# Surface energy and mean nearest-neighbour distance of films with (11-20) faces

This entry covers 9 films with (11-20) faces. Their surface energy and mean nearest-neighbour distance come from PET-OMAD-S calculations run in UPET 0.3.1.

| crystal | crystal structure | film | surface energy (J/m²) | mean nearest-neighbour distance (Å) |
|---|---|---|---|---|
| Pb5Se2S3(11-20) | R-3m | 4.2 Å | 0.264 | 2.7393 |
| CdZnS2(11-20) | P3m1 | 7.9 Å | 0.354 | 2.3284 |
| Ca2BrCl3(11-20) | P-6m2 | 7.1 Å | 0.131 | 2.6341 |
| MgCdS2(11-20) | P3m1 | 4.1 Å | 0.430 | 2.3972 |
| HfNbN2(11-20) | P-6m2 | 6.1 Å | 2.445 | 2.0896 |
| MgS(11-20) | wurtzite | 18.1 Å | 0.575 | 2.4176 |
| Zn3Hg2SeS4(11-20) | R3m | 7.9 Å | 0.280 | 2.3280 |
| GaInBi2(11-20) | P3m1 | 9.4 Å | 0.275 | 2.7677 |
| Zn4HgTe5(11-20) | R3m | 8.7 Å | 0.254 | 2.6101 |

The surface energy ranges from 0.131 J/m² for Ca2BrCl3(11-20) up to 2.445 J/m² for HfNbN2(11-20). Crystals with a larger mean nearest-neighbour distance mostly have a lower surface energy. MgS(11-20) does not fit this tendency. Its mean nearest-neighbour distance is larger than that of Zn3Hg2SeS4(11-20) (2.4176 Å against 2.3280 Å), yet its surface energy is higher (0.575 J/m² against 0.280 J/m²).